## Longitudinal speed of sound, Debye temperature and estimated Vickers hardness for crystals of space group Pm

For each of 9 crystals of space group Pm, the longitudinal speed of sound, Debye temperature and estimated Vickers hardness were calculated using PET-OMat-S as implemented in UPET, and the results are collected in the following table.

\begin{tabular}{lrrr}
\hline
crystal & longitudinal speed of sound (km/s) & elastic Debye temperature (K) & estimated Vickers hardness (GPa) \\
\hline
Si5SnN8 & 8.8 & 705.48 & 13.3 \\
Si3GeSn2N8 & 6.8 & 515.07 & 9.3 \\
AlIn3N4 & 6.0 & 446.43 & 9.9 \\
GaB3Sb2AsP & 5.7 & 431.93 & 9.3 \\
Al8SbAs7 & 5.6 & 368.90 & 5.8 \\
Al6Sb4AsP & 5.0 & 312.74 & 4.7 \\
AlGa2As3 & 5.0 & 336.94 & 5.9 \\
AlIn5P6 & 5.0 & 313.27 & 5.0 \\
In4Sb2AsP & 3.8 & 219.92 & 3.5 \\
\hline
\end{tabular}

The Debye temperature ranges from 219.92 K for In4Sb2AsP to 705.48 K for Si5SnN8. There is a broad tendency for the Debye temperature to increase with the longitudinal speed of sound: entries with a higher longitudinal speed of sound mostly show a higher Debye temperature. Taking the 3 entries that contain nitrogen separately, we obtain a mean Debye temperature of 555.66 K, against 330.62 K for the rest of the table.